### A look at mean nearest-neighbour distance and longitudinal speed of sound across crystals of space group I-4m2 that contain arsenic

Below you'll find the mean nearest-neighbour distance and longitudinal speed of sound of 8 crystals of space group I-4m2 that contain arsenic. Everything was calculated in MACE at the MACE-MPA-0 level.

```
crystal     mean nearest-neighbour distance (Å)  longitudinal speed of sound (km/s)
B8Sb4As3P                                2.1159                                 6.1
Al3AsP2                                  2.3967                                 7.3
Ga3AsP2                                  2.4070                                 5.5
Al4GaAs3P2                               2.4312                                 6.3
Ga3As2P                                  2.4404                                 5.1
Al5SbAs2P2                               2.4436                                 6.2
In3AsP2                                  2.6053                                 4.5
BaCuRuAs2                                2.6487                                 3.7
```

The largest mean nearest-neighbour distance in the table belongs to BaCuRuAs2, at 2.6487 Å, and the smallest to B8Sb4As3P, at 2.1159 Å. Mean nearest-neighbour distance and longitudinal speed of sound mostly pull in opposite directions in this table. One exception is Al4GaAs3P2 against B8Sb4As3P: Al4GaAs3P2 has the larger mean nearest-neighbour distance (2.4312 Å versus 2.1159 Å), but its longitudinal speed of sound is higher, 6.3 km/s versus 6.1 km/s. Al3AsP2 and Ga3AsP2 have nearly the same mean nearest-neighbour distance, 2.3967 Å and 2.4070 Å, but their longitudinal speed of sound differs clearly: 7.3 km/s against 5.5 km/s.

The calculations say nothing about whether each of these crystals can be made, and some of them exist only on paper.